Calculated maximum shift of a host atom and outward shift of the neighbours of indium vacancies

For 10 indium vacancies, the maximum shift of a host atom and outward shift of the neighbours were calculated with PET-OMat-S in UPET. The values are given below.

```
crystal,crystal structure,defect,max. shift of a host atom (Å),mean outward shift of neighbours (Å)
AlInP2,P3m1,"In vacancy, cell of 35 atoms",0.330,-0.22
Al3InP4,P-43m,"In vacancy, cell of 31 atoms",0.162,-0.16
YScInN3,P3m1,"In vacancy, cell of 23 atoms",0.117,0.11
InN,rock salt,"In vacancy, cell of 31 atoms",0.168,0.17
GaIn2BiO6,R3,"In vacancy (site 1 of 2), cell of 29 atoms",0.460,0.19
In4PN3,P-43m,"In vacancy, cell of 31 atoms",0.673,0.14
In4Sb3P,Pmm2,"In vacancy (next to 4 Sb), cell of 31 atoms",0.521,-0.50
In2PN,P-4m2,"In vacancy, cell of 31 atoms",0.801,-0.17
Al3In5P8,R3m,"In vacancy (site 1 of 5), cell of 47 atoms",0.342,-0.26
GaIn2SbAs2,P3m1,"In vacancy (next to 3 As and 1 Sb), cell of 23 atoms",0.423,-0.33
```

In this set, the outward shift of the neighbours and the maximum shift of a host atom appear unrelated.